Point defects in crystals that contain tellurium: maximum gap near the Fermi level and substitution energy

For 18 point defects in crystals that contain tellurium, the maximum gap near the Fermi level and substitution energy were calculated with r2SCAN+D3(BJ) using VASP, and the results are given below.

```
crystal,crystal structure,defect,max. gap near the Fermi level (eV),substitution energy (eV)
Te6Br2O11,Cmcm,"Bi-doped, cell of 38 atoms",3.29,0.36
Mo2Te3Se,P3m1,"Bi-doped, cell of 24 atoms",0.37,1.95
BiSb3Te5Se,R3m,"N-doped, cell of 40 atoms",0.53,2.53
BiSbTe2S,R3m,"Pb-doped, cell of 35 atoms",0.49,-0.17
Mo4TeSe4S3,Pm,"As-doped, cell of 24 atoms",0.38,1.48
Sb2Te3,R-3m,"Li-doped, cell of 35 atoms",0.52,-1.06
SbAs3Te6,P2_1/m,"S-doped, cell of 40 atoms",0.41,1.31
Bi2Te3,R-3m,"Se-doped, cell of 35 atoms",0.65,-0.27
GeBiTe3,P-31m,"P-doped, cell of 30 atoms",0.58,1.20
WMoTe2S2,Cm,"Al-doped, cell of 36 atoms",0.36,2.73
BiSbTeSe2,R3m,"P-doped, cell of 35 atoms",0.80,1.27
GaInTeSe,R3m,"I-doped, cell of 28 atoms",0.83,1.07
ZrGeTe4,Cmc2_1,"Sb-doped, cell of 36 atoms",0.36,0.95
BiSb3Te6,P1,"I-doped, cell of 30 atoms",0.30,0.08
Mo2TeSeS2,P3m1,"I-doped, cell of 24 atoms",0.24,1.02
As2Te3,P-1,"P-doped, cell of 50 atoms",0.59,0.41
Sb2Te2Se,R-3m,"S-doped, cell of 65 atoms",0.22,-0.01
Sb4Te5Se,R3m,"As-doped, cell of 40 atoms",0.22,0.77
```

When the crystals are ordered by substitution energy, the values of the maximum gap near the Fermi level show no clear trend.

All defects are treated as neutral. Their energies refer to atoms exchanged with the pure elements.